**Crystals of three elements compared by elastic constant C11 and mean nearest-neighbour distance**

The table lists elastic constant C11 and mean nearest-neighbour distance for 13 crystals of three elements, calculated with SevenNet-l3i5 in SevenNet. The mean atomic mass is not a calculated result but follows from the formula.

```json
[
  {"crystal": "In5BiSb4", "structure": "R3m", "C11 (GPa)": 54.6, "mean atomic mass (u)": 127.0, "mean nearest-neighbour distance (Å)": 2.8865},
  {"crystal": "In3CuAg", "structure": "P3m1", "C11 (GPa)": 60.1, "mean atomic mass (u)": 103.2, "mean nearest-neighbour distance (Å)": 2.8059},
  {"crystal": "AlGa2Sb3", "structure": "P3m1", "C11 (GPa)": 55.8, "mean atomic mass (u)": 88.6, "mean nearest-neighbour distance (Å)": 2.6799},
  {"crystal": "In2AsP", "structure": "P-4m2", "C11 (GPa)": 88.0, "mean atomic mass (u)": 83.9, "mean nearest-neighbour distance (Å)": 2.6166},
  {"crystal": "NiIrSi4", "structure": "R-3m", "C11 (GPa)": 155.4, "mean atomic mass (u)": 60.5, "mean nearest-neighbour distance (Å)": 2.3766},
  {"crystal": "AlGaCo", "structure": "half-Heusler", "C11 (GPa)": 136.9, "mean atomic mass (u)": 51.9, "mean nearest-neighbour distance (Å)": 2.4547},
  {"crystal": "CdCu2O3", "structure": "P3m1", "C11 (GPa)": 145.8, "mean atomic mass (u)": 47.9, "mean nearest-neighbour distance (Å)": 2.0136},
  {"crystal": "GeSnO3", "structure": "cubic perovskite", "C11 (GPa)": 294.8, "mean atomic mass (u)": 47.9, "mean nearest-neighbour distance (Å)": 2.1840},
  {"crystal": "LiSmO2", "structure": "P6_3/mmc", "C11 (GPa)": 168.0, "mean atomic mass (u)": 47.3, "mean nearest-neighbour distance (Å)": 1.9527},
  {"crystal": "LiCu3O2", "structure": "R-3m", "C11 (GPa)": 88.1, "mean atomic mass (u)": 38.3, "mean nearest-neighbour distance (Å)": 1.8524},
  {"crystal": "AlInO3", "structure": "R-3c", "C11 (GPa)": 290.0, "mean atomic mass (u)": 38.0, "mean nearest-neighbour distance (Å)": 1.9626},
  {"crystal": "SrTiO3", "structure": "R3m", "C11 (GPa)": 248.6, "mean atomic mass (u)": 36.7, "mean nearest-neighbour distance (Å)": 2.0600},
  {"crystal": "TiAl3O6", "structure": "R3", "C11 (GPa)": 394.8, "mean atomic mass (u)": 22.5, "mean nearest-neighbour distance (Å)": 1.8955}
]
```

Of all entries, TiAl3O6 reaches the highest elastic constant C11, 394.8 GPa, while In5BiSb4 has the lowest elastic constant C11, 54.6 GPa. A higher elastic constant C11 generally goes with a lower mean atomic mass here, though not in every case. An exception: NiIrSi4 has a higher elastic constant C11 than LiCu3O2 (155.4 GPa against 88.1 GPa), yet its mean atomic mass is higher (60.5 u against 38.3 u). A further exception is GeSnO3 compared with SrTiO3. The elastic constant C11 of GeSnO3 (294.8 GPa) is higher than that of SrTiO3 (248.6 GPa), but its mean atomic mass (47.9 u) is higher than that of SrTiO3 (36.7 u). Crystals that contain oxygen (7 in the table) average 232.9 GPa in elastic constant C11, while the others average 91.8 GPa. Close in elastic constant C11 (88.0 GPa, 88.1 GPa), In2AsP and LiCu3O2 are clearly apart in mean atomic mass (83.9 u, 38.3 u).